### Crystals of space group P6_3/mmc: maximum atomic spin moment and band gap on the k-point mesh

We calculated maximum atomic spin moment and band gap on the k-point mesh for 10 crystals of space group P6_3/mmc with r2SCAN, using VASP. The table gives the results. The underlying structures come from a prior relaxation with PBE+U. Zero stands for any gap under 0.1 eV. The mean atomic mass column follows directly from each formula and was not calculated.

| crystal | max. spin moment of an atom (μB) | mean atomic mass (u) | gap on the k-point mesh (eV) |
|---|---|---|---|
| Na3VGe2O7 | 1.9 | 29.0 | 0.00 |
| Rb2KMn3F9 | 4.6 | 36.4 | 3.46 |
| LiNi2AgO4 | 1.1 | 37.0 | 0.00 |
| Mn4GaInO7 | 4.5 | 39.7 | 0.00 |
| Rb3CoNi2F9 | 2.7 | 40.2 | 1.94 |
| Cs2RbMn2F9 | 3.8 | 45.2 | 0.18 |
| Cs2RbFe2F9 | 4.2 | 45.3 | 2.81 |
| Cs3Co2F9 | 3.2 | 49.1 | 0.87 |
| Cs3Mn2ZnF9 | 4.6 | 49.7 | 3.44 |
| Cr2Cd4O7 | 3.1 | 51.2 | 0.00 |

The mean maximum atomic spin moment is 4.4 μB for the 4 crystals that contain manganese and 2.7 μB for the remainder. The maximum atomic spin moment and the band gap on the k-point mesh largely follow each other: a larger maximum atomic spin moment usually comes with a larger band gap on the k-point mesh. Mn4GaInO7 departs from this. Its maximum atomic spin moment is larger than that of Rb3CoNi2F9 (4.5 μB against 2.7 μB), yet its band gap on the k-point mesh is smaller (0.00 eV against 1.94 eV).